The band gaps of crystals that contain zirconium

This table collects the band gaps of 7 crystals that contain zirconium. The values come from TASK calculations carried out in GPAW. Keep in mind where the structures come from. They were relaxed earlier with PBE+D3(BJ). Do not count the mean atomic mass among the results. You can work it out from the formula.

```
crystal	structure	mean atomic mass (u)	band gap (eV)
ZrPtS4	P2/m	69.09	0.97
ZrHfCl8	P2	55.33	4.62
ZrSe2	CdI2 type	83.06	0.73
ZrCl4	P2/c	46.60	4.58
ZrPtSe2S2	C2/m	84.73	0.22
ZrS2	CdI2 type	51.78	1.37
Zr2SeS3	P3m1	59.60	1.18
```

- In this set, ZrHfCl8 has the largest band gap: 4.62 eV. ZrPtSe2S2 lies at the other end, with 0.22 eV.
- Now compare band gap and mean atomic mass. Crystals with a larger band gap mostly have a lower mean atomic mass. This is a tendency, not a strict rule.
- Here is a case that breaks the rule. ZrHfCl8 has a band gap of 4.62 eV, ZrCl4 one of 4.58 eV. So the band gap is larger for ZrHfCl8. Its mean atomic mass is 55.33 u, though, and that is higher than 46.60 u for ZrCl4.